Crystals of space group P3m1: calculated densities of states near the Fermi level

I calculated densities of states near the Fermi level for 10 crystals of space group P3m1 with LDA, using SIESTA 5.4.2. The results are collected in the table below. Before these calculations, I had relaxed the crystal structures with PBEsol. The column with the mean atomic mass comes from the formulas, not from the calculations.

| crystal | DOS within 0.2 eV of the Fermi level (states/eV per atom) | mean atomic mass (u) |
|---|---|---|
| AlGaSbN | 0.4 | 58 |
| Ta3Re7 | 0.9 | 185 |
| GaB3Sb2As2 | 0.0 | 62 |
| CaAlAs | 0.1 | 47 |
| Al2RhIr | 0.7 | 87 |
| VW2CN2 | 0.3 | 76 |
| Si3Ge2C | 0.1 | 40 |
| Si7C | 0.1 | 26 |
| NiPtGe3 | 0.5 | 94 |
| GaB2SbN2 | 0.1 | 40 |

In most cases I see a higher density of states near the Fermi level go along with a higher mean atomic mass. This does not hold for GaB3Sb2As2 and Si3Ge2C. Although GaB3Sb2As2 has the higher mean atomic mass (62 u against 40 u), its density of states near the Fermi level of 0.0 states/eV per atom is lower than that of Si3Ge2C, 0.1 states/eV per atom. I find the highest density of states near the Fermi level for Ta3Re7 (0.9 states/eV per atom) and the lowest for GaB3Sb2As2 (0.0 states/eV per atom).